**A look at crystals of space group R-3m that contain selenium through their band gap and lattice parameter a**

For 14 crystals of space group R-3m that contain selenium, we calculated the band gap and lattice parameter a with optB88-vdW, using CP2K 2026.2. The results are collected in the table that follows. The mean atomic mass was not computed in the calculations but derived from the formula.

```
crystal   band gap (eV)  a (Å)  mean atomic mass (u)
Y2TeSe             0.00   4.22                  96.1
Sc2Te2Se           0.31   4.01                  84.8
Ge2TeSe            0.32   4.19                  88.0
LaTlSe2            1.51   4.42                 125.3
As2Te2Se           0.44   4.05                  96.8
LiYSe2             1.60   4.06                  63.4
Bi4Te5Se           0.28   4.45                 155.3
Sc2TeSe            0.00   4.02                  74.1
YTlSe2             1.29   4.17                 112.8
Sc4Te5Se           0.30   4.08                  89.7
LuTlSe2            1.01   4.10                 134.3
Sn2TeSe            0.00   4.47                 111.0
Pb2TeSe            0.61   4.57                 155.2
Pb2SeS             0.50   4.36                 131.4
```

Consider Ge2TeSe 0.32 eV, Sn2TeSe 0.00 eV, Pb2TeSe 0.61 eV. As one element moves down its group, the band gap goes up at some steps and down at others. The mean atomic mass does not appear to follow the band gap in any clear way for this set of crystals.